## The effective hole masses of crystals that contain aluminium

The table lists the calculated effective hole masses of 14 crystals that contain aluminium, obtained at the rev-vdW-DF2 level with VASP. Before these calculations, the crystal structures had been relaxed with PBE. The column of mean atomic masses derived from the formulas, not from the calculations.

<table>
<tr><th>crystal</th><th>structure</th><th>mean atomic mass (u)</th><th>hole mass (mₑ)</th></tr>
<tr><td>Al3B3PN5</td><td>P3m1</td><td>17.87</td><td>0.381</td></tr>
<tr><td>Al5GaN6</td><td>Cm</td><td>24.06</td><td>0.720</td></tr>
<tr><td>Y2Sc3AlN6</td><td>Cm</td><td>35.31</td><td>0.517</td></tr>
<tr><td>YSc2Al2InN6</td><td>C2</td><td>35.97</td><td>0.450</td></tr>
<tr><td>YAlN2</td><td>C2/m</td><td>35.98</td><td>1.062</td></tr>
<tr><td>ScAl3In2N6</td><td>Cm</td><td>36.63</td><td>1.225</td></tr>
<tr><td>BaZrAl2O6</td><td>R32</td><td>37.85</td><td>1.110</td></tr>
<tr><td>Ca2TaAlO6</td><td>P4/mmm</td><td>38.41</td><td>1.237</td></tr>
<tr><td>ScAl2GaIn2N6</td><td>Cm</td><td>40.19</td><td>0.914</td></tr>
<tr><td>ScAlGa2In2N6</td><td>Cm</td><td>43.76</td><td>0.689</td></tr>
<tr><td>YAl2In2N5</td><td>Cm</td><td>44.25</td><td>1.539</td></tr>
<tr><td>ZrAl2PbO6</td><td>R32</td><td>44.84</td><td>1.391</td></tr>
<tr><td>Al5As4P</td><td>R3m</td><td>46.56</td><td>0.258</td></tr>
<tr><td>NbAlPb2O6</td><td>Amm2</td><td>63.03</td><td>0.563</td></tr>
</table>

The mean atomic masses did not follow the effective hole masses in any evident way. No crystal in the table exceeded the effective hole mass of YAl2In2N5, which came to 1.539 mₑ, and none fell below the 0.258 mₑ of Al5As4P.